The volume per atom and minimum direct gap of 9 crystals that contain germanium were computed with AM05. VASP 6.6.1 was used for all runs, and the table shows the results.

```
crystal	structure	volume per atom (Å³)	minimum direct gap (eV)
SiGe	Cm	21.518	0.950
SiGeO4	P2_1	15.529	3.969
InCuGeSe4	I-4	25.480	0.711
Si2Ge	Imm2	21.013	0.986
GeO2	rutile	9.620	1.352
Si3GeC4	Cm	10.763	2.697
ScTaGe2O6	Fm-3m	12.726	1.671
Si10GeSn	Cm	21.340	0.767
SiGe7	Pmm2	22.757	0.253
```

Of all crystals in the table, InCuGeSe4 has the largest volume per atom and GeO2 the smallest. In general, a larger minimum direct gap goes with a smaller volume per atom. SiGeO4 and GeO2 go against this. SiGeO4 has a larger minimum direct gap (3.969 eV against 1.352 eV), yet its volume per atom is larger (15.529 Å³ against 9.620 Å³). The mean volume per atom is 12.625 Å³ for the 3 crystals that contain oxygen, and 20.479 Å³ for the others.